Crystals with the zinc-blende structure: heat capacity at 300 K, density, linear thermal expansion coefficient at 300 K and Grüneisen parameter

This table gives calculated values of heat capacity at 300 K, density, linear thermal expansion coefficient at 300 K and Grüneisen parameter for 11 crystals with the zinc-blende structure. The calculations were done with PBE in VASP.

```
crystal  isobaric heat capacity at 300 K (J/(K·mol of atoms))  density (g/cm³)  linear thermal expansion at 300 K (×10⁻⁶/K)  Grüneisen parameter at 300 K
InAs                                                       24              5.3                                         6.49                           0.7
ZnSe                                                       24              5.1                                         8.70                           0.9
HgS                                                        24              7.1                                         6.58                           0.7
GaAs                                                       24              5.1                                         7.38                           0.8
CdS                                                        23              4.6                                         5.69                           0.6
InP                                                        23              4.6                                         5.66                           0.7
BeS                                                        18              2.4                                         6.37                           0.8
BAs                                                        17              5.1                                         4.31                           0.8
AlN                                                        15              3.2                                         3.33                           0.8
BP                                                         15              3.0                                         3.11                           0.7
SiC                                                        14              3.2                                         2.51                           0.7
```

The highest density in this table is that of HgS, 7.1 g/cm³, while the lowest is that of BeS, 2.4 g/cm³. In most cases, a crystal whose density is higher also has a higher heat capacity at 300 K. Compare BAs with CdS. Although BAs has the higher density of the two (5.1 g/cm³ and 4.6 g/cm³), its heat capacity at 300 K of 17 J/(K·mol of atoms) is lower than the 23 J/(K·mol of atoms) of CdS. AlN and BeS form another exception: AlN has the higher density (3.2 g/cm³ against 2.4 g/cm³), yet its heat capacity at 300 K of 15 J/(K·mol of atoms) is lower than that of BeS, which is 18 J/(K·mol of atoms).